**Outward shift of the neighbours and maximum shift of a host atom of antimony vacancies**

For 14 antimony vacancies I computed the outward shift of the neighbours and maximum shift of a host atom with r2SCAN. The calculations were carried out in the unnamed plane-wave code, and the table summarizes the results.

| crystal | crystal structure | defect | mean outward shift of neighbours (Å) | max. shift of a host atom (Å) |
|---|---|---|---|---|
| LaSbTe | P4/nmm | Sb vacancy, cell of 23 atoms | 0.00 | 0.1 |
| La5Sb3 | P6_3/mcm | Sb vacancy, cell of 31 atoms | 0.03 | 0.1 |
| FeNiSb | R3m | Sb vacancy, cell of 23 atoms | 0.03 | 0.1 |
| Sr2GaSbO6 | I4/m | Sb vacancy, cell of 39 atoms | 0.07 | 0.2 |
| Bi2Sb4Te9 | – | Sb vacancy (site 1 of 4), sheet, cell of 29 atoms | -0.02 | 0.3 |
| SrZnSbF | P4/nmm | Sb vacancy, cell of 31 atoms | -0.32 | 0.3 |
| NaSb | P2_1/c | Sb vacancy (site 2 of 2), cell of 31 atoms | -0.06 | 0.3 |
| Al4GaSb5 | Imm2 | Sb vacancy (next to 3 Al and 1 Ga), cell of 49 atoms | -0.41 | 0.6 |
| Ga3In2Sb5 | R3m | Sb vacancy (site 2 of 5), cell of 29 atoms | -0.34 | 0.6 |
| Ga2SbAs | R3m | Sb vacancy, cell of 51 atoms | -0.33 | 0.6 |
| In5Sb2AsP2 | Cm | Sb vacancy (site 1 of 2), cell of 29 atoms | -0.44 | 0.7 |
| Ga3InSb3As | Amm2 | Sb vacancy (next to 2 Ga and 2 In), cell of 31 atoms | -0.39 | 0.8 |
| Al3Ga4Sb7 | R3m | Sb vacancy (site 3 of 7), cell of 41 atoms | -0.50 | 0.8 |
| Al2In2Sb3As | Pm | Sb vacancy (site 3 of 6), cell of 31 atoms | -0.21 | 1.1 |

I find the largest outward shift of the neighbours for the Sb vacancy in Sr2GaSbO6 (0.07 Å) and the smallest outward shift of the neighbours for the Sb vacancy in Al3Ga4Sb7 (-0.50 Å). I observe a general tendency for the outward shift of the neighbours to be smaller in crystals whose maximum shift of a host atom is larger, with some exceptions. I find a departure from this tendency in the Sb vacancy in Al2In2Sb3As and the Sb vacancy in Al4GaSb5. The maximum shift of a host atom is 1.1 Å for the Sb vacancy in Al2In2Sb3As and 0.6 Å for the Sb vacancy in Al4GaSb5, so it is larger for the Sb vacancy in Al2In2Sb3As, yet the outward shift of the neighbours of the Sb vacancy in Al2In2Sb3As, -0.21 Å, is larger than the -0.41 Å of the Sb vacancy in Al4GaSb5. The mean outward shift of the neighbours is -0.37 Å among the 3 crystals that contain aluminium and -0.16 Å among those that do not.